Shear modulus and volume per atom of crystals that contain hafnium

For 17 crystals that contain hafnium, the shear modulus and volume per atom below were calculated with PET-OMat-S in UPET 0.3.1.

| crystal | structure | shear modulus (GPa) | volume per atom (Å³) |
|---|---|---|---|
| Zr3Hf | Pmmm | 30.9 | 23.02 |
| HfTiCuBi3 | Pmm2 | 34.3 | 22.93 |
| Hf3Ge | Pm-3n | 44.2 | 20.11 |
| SrHfZn6Ge3 | P-6 | 32.2 | 18.46 |
| Zr4Hf2Ni3Pt3Ge6 | P-4m2 | 66.7 | 18.38 |
| Hf3Ti4TaSi8 | Pm | 92.2 | 15.83 |
| Hf3NbSi8 | C222 | 99.8 | 15.82 |
| Sc3HfCu8 | R3m | 41.6 | 15.02 |
| HfVNi4 | Pmmn | 59.3 | 12.86 |
| HfTaVC2 | R3m | 130.8 | 12.63 |
| Hf2NbFeO8 | Cmm2 | 90.6 | 12.17 |
| Zr3Hf2NbN6 | P3m1 | 140.1 | 11.77 |
| Hf2MoCN2 | Imm2 | 138.6 | 11.43 |
| HfCo3C | Pm-3m | 61.5 | 11.23 |
| Hf3RuN4 | R-3m | 151.6 | 11.10 |
| ZrHf2Ti3C2N4 | Amm2 | 160.6 | 11.09 |
| Hf3W5N8 | Pmm2 | 170.7 | 10.69 |

As a rule, a larger volume per atom goes with a lower shear modulus in this table. Hf3NbSi8 runs against this: its volume per atom is larger than that of HfCo3C (15.82 Å³ against 11.23 Å³), but its shear modulus is higher (99.8 GPa against 61.5 GPa). Zr4Hf2Ni3Pt3Ge6 and Sc3HfCu8 also deviate. The volume per atom of Zr4Hf2Ni3Pt3Ge6 is larger (18.38 Å³ against 15.02 Å³), but its shear modulus, 66.7 GPa, is higher than the 41.6 GPa of Sc3HfCu8. The largest volume per atom belongs to Zr3Hf, the smallest to Hf3W5N8. Averaged over the 5 crystals that contain nitrogen, the volume per atom is 11.22 Å³. The remaining crystals average 16.54 Å³. The shear modulus of HfCo3C is 61.5 GPa, that of Hf3RuN4 151.6 GPa, although their volume per atom is nearly the same (11.23 Å³ against 11.10 Å³).

The calculations say nothing about whether all of these crystals can be made. Some have been described only on paper.